**Table of band gap and volume per atom for crystals that contain zirconium**

This page collects 12 crystals that contain zirconium together with their band gap and volume per atom, which we calculated with BLYP using SIESTA.

| crystal | band gap (eV) | volume per atom (Å³) |
|---|---|---|
| ZrV2H4 (I4_1/a) | 0.0 | 8.7 |
| ZrTi2N3 (I4/mmm) | 0.0 | 11.0 |
| ZrMo3N4 (P2/m) | 0.0 | 11.1 |
| ZrHf3O8 (Amm2) | 4.2 | 11.8 |
| ZrHfN2 (P4/mmm) | 0.0 | 12.4 |
| ZrN (rock salt) | 0.0 | 12.6 |
| ZrTiO4 (I4_1/amd) | 3.2 | 12.9 |
| ZrTiPb2O6 (P4/mmm) | 1.6 | 14.2 |
| NaLaZr2O6 (I-42m) | 3.4 | 14.3 |
| SrZrO3 (I4/mcm) | 3.5 | 14.6 |
| ZrHClO (Pmm2) | 0.0 | 15.2 |
| Zr2InCo2 (P4/mbm) | 0.0 | 17.7 |

We could not find any clear connection between the volume per atom and the band gap in these crystals.